**Calculated values of formation energy, mean nearest-neighbour distance and band gap for crystals that contain arsenic**

I computed the formation energy, mean nearest-neighbour distance and band gap of 11 crystals that contain arsenic at the SCAN+rVV10 level with VASP 6.6.1, and the table below summarizes the values.

```
crystal      structure  formation energy (eV/atom)  mean nearest-neighbour distance (Å)  band gap (eV)
AsS               C2/c                     -0.2107                                 2.24           1.86
Al3AsP2          I-4m2                     -0.6806                                 2.38           1.76
Al4SbAs2P        P-42m                     -0.4759                                 2.45           0.86
Mo3AsP2          P-62c                     -0.5125                                 2.46           0.00
Mo6As5P          P-62m                     -0.3245                                 2.49           0.00
Mo3As2P          P-62c                     -0.3792                                 2.49           0.00
AsS        zinc blende                      0.4950                                 2.54           0.00
In3AsP2          I-4m2                     -0.3033                                 2.56           0.62
CdSnAs2          I-42d                     -0.1191                                 2.63           0.00
CdPbAs2          I-42d                      0.0097                                 2.65           0.00
AsS          NiAs type                      0.2424                                 2.67           0.00
```

Crystals with a higher formation energy tend to have a larger mean nearest-neighbour distance as well, although the trend is not without exceptions. For AsS (C2/c) and Mo3AsP2, the trend is reversed: AsS (C2/c) has the higher formation energy of the two (-0.2107 eV/atom and -0.5125 eV/atom), but the mean nearest-neighbour distance of AsS (C2/c) (2.24 Å) is smaller than that of Mo3AsP2 (2.46 Å). AsS (zinc blende) has the highest formation energy in the table, at 0.4950 eV/atom, while the lowest formation energy, -0.6806 eV/atom, belongs to Al3AsP2.